**Table of density and volume per atom: crystals of three elements**

The table gives density and volume per atom for 18 crystals of three elements, calculated with PBE in VASP. Mean atomic mass is taken from the formula rather than calculated.

| crystal | structure | density (g/cm³) | volume per atom (Å³) | mean atomic mass (u) |
|---|---|---|---|---|
| Be2BiSb3 | P-3m1 | 7.29 | 22.5 | 98.71 |
| HfWS4 | P-6m2 | 7.26 | 18.7 | 81.76 |
| Ga2SeS2 | P6/mmm | 3.56 | 26.4 | 56.51 |
| ScAsSe4 | P4/mmm | 5.16 | 23.4 | 72.63 |
| BeTeS4 | P4/mmm | 3.07 | 23.9 | 44.14 |
| Zr2TaGe2 | P6/mmm | 7.86 | 21.5 | 101.73 |
| Hf5PbO2 | Cmmm | 9.24 | 25.4 | 141.46 |
| Ga4As3P | Amm2 | 4.83 | 23.0 | 66.83 |
| Ge2SnP2 | P4/mmm | 4.60 | 23.5 | 65.18 |
| YMg2O2 | P4/mmm | 4.12 | 13.7 | 33.90 |
| Zn2CdH6 | Fm-3m | 5.29 | 8.7 | 27.69 |
| MgSi2N2 | C2/m | 2.59 | 13.9 | 21.70 |
| CsGe3Cl | Pm-3m | 4.11 | 31.2 | 77.25 |
| In2SbSe3 | P-4m2 | 6.13 | 26.6 | 98.05 |
| Hf2MnS3 | P6/mmm | 6.75 | 20.8 | 84.68 |
| TaBe2P3 | P-3m1 | 5.82 | 13.9 | 48.65 |
| B4AsN3 | I-42m | 4.30 | 7.7 | 20.02 |
| Lu3TlSe5 | P-62m | 7.15 | 29.0 | 124.91 |

On the whole, the mean atomic mass is higher where the density is higher. Zn2CdH6 goes against this. Its density is higher than that of CsGe3Cl (5.29 g/cm³ against 4.11 g/cm³), yet its mean atomic mass is lower (27.69 u against 77.25 u).

More room per atom makes CsGe3Cl less dense than Zn2CdH6: 31.2 Å³, compared with 8.7 Å³. That outweighs the greater mean atomic mass of CsGe3Cl, since density is mean atomic mass divided by volume per atom. B4AsN3 and BeTeS4 give one more counter-example. With the higher density of the two, 4.30 g/cm³ against 3.07 g/cm³, B4AsN3 still has the lower mean atomic mass: 20.02 u against 44.14 u. Volume per atom explains it. For BeTeS4 it is 23.9 Å³, for B4AsN3 only 7.7 Å³. Since density is mean atomic mass divided by this volume, BeTeS4 ends up less dense even with its heavier atoms. The 3 crystals that contain hafnium have a mean density of 7.75 g/cm³. The others average 5.06 g/cm³. Of the crystals listed, Hf5PbO2 has the highest density (9.24 g/cm³). The lowest belongs to MgSi2N2 (2.59 g/cm³).